# Band gap and formation energy across crystals of space group P4mm that contain sulfur

We calculate the band gap and formation energy of 7 crystals of space group P4mm that contain sulfur with PBEsol, using CP2K, and collect the results in the table below.

| crystal | band gap (eV) | formation energy (eV/atom) |
|---|---|---|
| KTaSO2 | 2.2 | -2.2032 |
| KNbSO2 | 1.5 | -2.0210 |
| Mg2ZnCdS4 | 0.5 | -0.9758 |
| KVSO2 | 0.1 | -1.7600 |
| CaSnS3 | 0.0 | -0.8879 |
| CrSO6 | 0.0 | -1.0804 |
| KSbSO2 | 0.0 | -0.9685 |

The band gap mostly decreases as the formation energy increases: a higher formation energy usually comes with a smaller band gap. The tendency does not hold for Mg2ZnCdS4 and KVSO2. With a formation energy of -0.9758 eV/atom, Mg2ZnCdS4 exceeds KVSO2 (-1.7600 eV/atom) in this respect, but its band gap of 0.5 eV is larger than that of KVSO2, which is 0.1 eV.

For the 4 crystals that contain potassium, we find a mean band gap of 1.0 eV. The remaining crystals average 0.2 eV. Moving one element down its group gives the series KVSO2 0.1 eV, KNbSO2 1.5 eV, KTaSO2 2.2 eV, and the band gap grows at each step.

Band gaps calculated with PBEsol are usually smaller than measured ones.